Computed values of ionisation energy and electron affinity for films that contain bismuth

The table below lists the ionisation energy and electron affinity of 6 films that contain bismuth, all calculated with PW91 in GPAW. Before these calculations, the structures had been relaxed with another method, PBEsol.

<table>
<tr><th>crystal</th><th>crystal structure</th><th>film</th><th>ionisation energy (eV)</th><th>electron affinity (eV)</th></tr>
<tr><td>In2BiP(110)</td><td>–</td><td>8 Å, Bi at the surface</td><td>3.62</td><td>3.470</td></tr>
<tr><td>MgTiNi2Bi2(11-20)</td><td>R3m</td><td>4.3 Å</td><td>4.15</td><td>3.868</td></tr>
<tr><td>Bi2SeO2(101)</td><td>I4/mmm</td><td>11.1 Å</td><td>4.39</td><td>3.043</td></tr>
<tr><td>Zn2Si2BiSb2As(11-20)</td><td>–</td><td>8 Å, Bi at the surface</td><td>4.43</td><td>4.292</td></tr>
<tr><td>TaBiTe4(100)</td><td>Pmn2_1</td><td>7.8 Å</td><td>4.65</td><td>4.166</td></tr>
<tr><td>BiVO4(110)</td><td>I4_1/amd</td><td>7.7 Å</td><td>7.43</td><td>5.314</td></tr>
</table>

- Crystals with a higher ionisation energy tend to have a larger electron affinity as well, although the trend is not strict.
- Look at Bi2SeO2(101) and In2BiP(110) to see that the rule is not strict: Bi2SeO2(101) has a higher ionisation energy (4.39 eV against 3.62 eV), but a smaller electron affinity (3.043 eV against 3.470 eV).
- Of all the crystals in the table, BiVO4(110) has the highest ionisation energy, at 7.43 eV, and In2BiP(110) the lowest ionisation energy, at 3.62 eV.